The following table holds the lattice parameter c, Poisson's ratio, formation energy and longitudinal speed of sound of 6 crystals of the NiAs type that contain sulfur. Each value was obtained from a PBEsol calculation in VASP.

| crystal | c (Å) | Poisson's ratio | formation energy (eV/atom) | longitudinal speed of sound (km/s) |
|---|---|---|---|---|
| NiS | 5.0747 | 0.43 | -0.39 | 5.69 |
| CdS | 6.3740 | 0.41 | -0.49 | 4.19 |
| NbS | 6.6002 | 0.27 | -1.11 | 7.12 |
| MgS | 6.1251 | 0.25 | -1.46 | 7.23 |
| TiS | 6.4117 | 0.22 | -1.59 | 7.95 |
| ZrS | 7.0206 | 0.25 | -1.74 | 6.78 |

Among these crystals, NiS reaches the highest Poisson's ratio. The crystal with the lowest Poisson's ratio is TiS. The Poisson's ratio and the formation energy mostly rise together in this table. The tendency does not hold for ZrS and TiS. Although the Poisson's ratio is higher for ZrS, at 0.25 compared with 0.22, its formation energy of -1.74 eV/atom is lower than the -1.59 eV/atom of TiS.